Below you'll find 10 films with (110) faces with their work function, maximum atomic spin moment and density of states near the Fermi level. These are calculated values. The method was PBE, run in SIESTA 5.4.2.

| crystal | crystal structure | film | work function (eV) | max. spin moment of an atom (μB) | DOS within 0.2 eV of the Fermi level (states/eV per atom) |
|---|---|---|---|---|---|
| Hf2Fe3Co5(110) | – | 10 Å, Hf at the surface | 3.30 | 2.9 | 0.6 |
| In2Fe3Rh5(110) | – | 11 Å, In at the surface | 4.07 | 3.3 | 0.6 |
| NbMnN(110) | I4_1md | 6.0 Å | 3.13 | 2.6 | 0.7 |
| Fe(110) | fcc | 4.9 Å | 3.55 | 3.0 | 1.0 |
| FeCo2Ge(110) | Heusler | 4.1 Å | 4.37 | 3.0 | 1.0 |
| MnGa(110) | P4/mmm | 3.8 Å | 4.16 | 3.5 | 1.0 |
| Fe2PdPt(110) | P4/mmm | 3.8 Å | 4.54 | 3.2 | 1.0 |
| MnCo2Ni(110) | Pmm2 | 4.1 Å | 4.42 | 3.7 | 1.2 |
| CoNiCuIr(110) | Pmm2 | 4.2 Å | 4.88 | 1.9 | 1.2 |
| NiPt(110) | P4/mmm | 9.6 Å | 4.97 | 0.8 | 1.6 |

The largest maximum atomic spin moment belongs to MnCo2Ni(110), with 3.7 μB. The smallest belongs to NiPt(110), with 0.8 μB. Sorting by maximum atomic spin moment doesn't bring the density of states near the Fermi level into any clear order. Split the table by whether the crystals contain nickel. The 3 that do average 2.1 μB in maximum atomic spin moment, the others 3.1 μB.